Below are the minimum direct gaps of 10 crystals that contain lanthanum. The values are results of PBE calculations carried out with CP2K. All structures used here had previously been relaxed with r2SCAN. The mean atomic mass is not a result of the calculations. It follows directly from the chemical formula. The calculations say nothing about whether all of these crystals can be made, and some of them exist only on paper.

```
crystal            minimum direct gap (eV)  mean atomic mass (u)
LaHfNO2 (Pmma)                       1.227                 72.68
La3AgSnS7 (P6_3)                     2.142                 72.31
LaAl2Bi5O12 (Cm)                     2.715                 71.49
La3AgGeS7 (P6_3)                     2.116                 68.47
LaCl3 (P6_3/m)                       4.519                 61.31
KLaZr2O6 (Pmm2)                      3.482                 45.64
La2LuAl3O9 (Cmmm)                    3.542                 45.18
NaLaZr2O6 (Fm-3m)                    2.799                 44.03
LaY5Al2O12 (Cm)                      4.649                 41.47
LaYAl2O6 (I-42m)                     3.589                 37.78
```

The mean atomic mass and the minimum direct gap tend to change in opposite directions: crystals with a higher mean atomic mass mostly have a smaller minimum direct gap. One exception is LaCl3. Its mean atomic mass is higher than that of NaLaZr2O6 (61.31 u against 44.03 u), but its minimum direct gap, 4.519 eV, is larger than that of NaLaZr2O6, 2.799 eV. For LaHfNO2 and LaAl2Bi5O12, the mean atomic mass is nearly the same (72.68 u, 71.49 u), whereas the minimum direct gap is 1.227 eV for LaHfNO2 and 2.715 eV for LaAl2Bi5O12. The largest minimum direct gap in the table is that of LaY5Al2O12, 4.649 eV, and the smallest is that of LaHfNO2, 1.227 eV.